## Crystals of the CsCl type: lattice parameter a and formation energy

The lattice parameter a and formation energy of 8 crystals of the CsCl type were calculated with PBE. The program was CP2K. The results are in the table.

```
crystal   a (Å)  formation energy (eV/atom)
MoSi     3.0514                     −0.1104
FePt     3.0642                     −0.1128
TaAl     3.2226                      0.0838
MnHg     3.3295                      0.1853
ScGa     3.3610                     −0.6071
LaHg     3.9286                     −0.5137
SnBi     3.9340                      0.1283
BaCd     4.3111                     −0.3494
```

MnHg has the highest formation energy in the table, 0.1853 eV/atom. The lowest formation energy belongs to ScGa, with −0.6071 eV/atom. Sort the crystals by lattice parameter a. The formation energy then rises and falls without a clear trend. Compare MnHg with ScGa. The lattice parameter a is almost equal, 3.3295 Å and 3.3610 Å. But the formation energy is 0.1853 eV/atom for MnHg and −0.6071 eV/atom for ScGa.